### Results for films that contain lanthanum: work function, mean nearest-neighbour distance, density of states near the Fermi level and surface energy

For 8 films that contain lanthanum, the work function, mean nearest-neighbour distance, density of states near the Fermi level and surface energy were calculated with PBE in Quantum ESPRESSO. The results are given in the following table.

```
crystal          crystal structure    film  work function (eV)  mean nearest-neighbour distance (Å)  DOS within 0.2 eV of the Fermi level (states/eV per atom)  surface energy (J/m²)
La3Y(0001)                P6_3/mmc  12.0 Å                 3.2                               3.5671                                                      2.112                    0.8
La2Sb(100)                  I4/mmm   4.7 Å                 2.7                               3.2281                                                      1.926                    0.8
La3ScIn2(10-10)              P-3m1  19.2 Å                 3.2                               3.2569                                                      1.215                    0.8
LaRh2As2(100)               P4/nmm   4.3 Å                 4.0                               2.5538                                                      0.922                    1.0
LaRhGe3(100)                  I4mm   4.5 Å                 4.2                               2.6303                                                      0.763                    1.0
LaCoSi(100)                 P4/nmm   8.1 Å                 3.0                               2.4643                                                      0.592                    1.1
LaPtGe(110)                 I4_1md   4.6 Å                 3.1                               2.5917                                                      0.571                    0.9
LaSe(001)                rock salt   9.2 Å                 2.3                               2.9673                                                      0.514                    0.5
```

The highest surface energy in the table belongs to LaCoSi(100) (1.1 J/m²). The lowest belongs to LaSe(001) (0.5 J/m²). A tendency is apparent: where the surface energy is higher, the mean nearest-neighbour distance is usually smaller. This does not hold for La3Y(0001) and LaSe(001). The surface energy is 0.8 J/m² for La3Y(0001) and 0.5 J/m² for LaSe(001), whereas the mean nearest-neighbour distance is 3.5671 Å for La3Y(0001) and 2.9673 Å for LaSe(001), so that the mean nearest-neighbour distance of La3Y(0001) is larger.